**Calculated mean nearest-neighbour distance and surface energy for films with (10-11) faces**

Here you will find 12 films with (10-11) faces, each with its mean nearest-neighbour distance and surface energy as calculated in the unnamed plane-wave code at the PBEsol level.

```
crystal,crystal structure,film,mean nearest-neighbour distance (Å),surface energy (J/m²)
Zr4HfSe10(10-11),R-3m,8.5 Å,2.58,0.16
GeSb2Te4(10-11),R-3m,11.3 Å,2.85,0.37
AlAu4(10-11),R-3m,7.7 Å,2.64,1.01
Ag3Au2(10-11),R-3m,9.9 Å,2.81,1.18
CaSnO3(10-11),R-3,18.2 Å,2.08,1.35
MgGeO3(10-11),R-3,16.4 Å,1.88,1.70
HfFe6Ge6(10-11),P6/mmm,7.5 Å,2.43,1.72
NbCo6Ge6(10-11),P6/mmm,11.2 Å,2.38,1.84
CrB2(10-11),P6/mmm,3.9 Å,1.82,2.08
Ni(10-11),R-3m,10.5 Å,2.41,2.41
VB2(10-11),P6/mmm,15.6 Å,1.88,2.45
ZrB2(10-11),P6/mmm,10.8 Å,2.02,3.19
```

Of all the crystals listed, ZrB2(10-11) comes out with the highest surface energy (3.19 J/m²), while Zr4HfSe10(10-11) has the lowest (0.16 J/m²). Crystals with a higher surface energy mostly have a smaller mean nearest-neighbour distance. Ni(10-11) does not fit this tendency. Its surface energy is higher than that of MgGeO3(10-11) (2.41 J/m² against 1.70 J/m²), yet its mean nearest-neighbour distance is larger (2.41 Å against 1.88 Å). Although the surface energy is almost the same for Ni(10-11) and VB2(10-11), at 2.41 J/m² and 2.45 J/m², the mean nearest-neighbour distance differs clearly: 2.41 Å against 1.88 Å.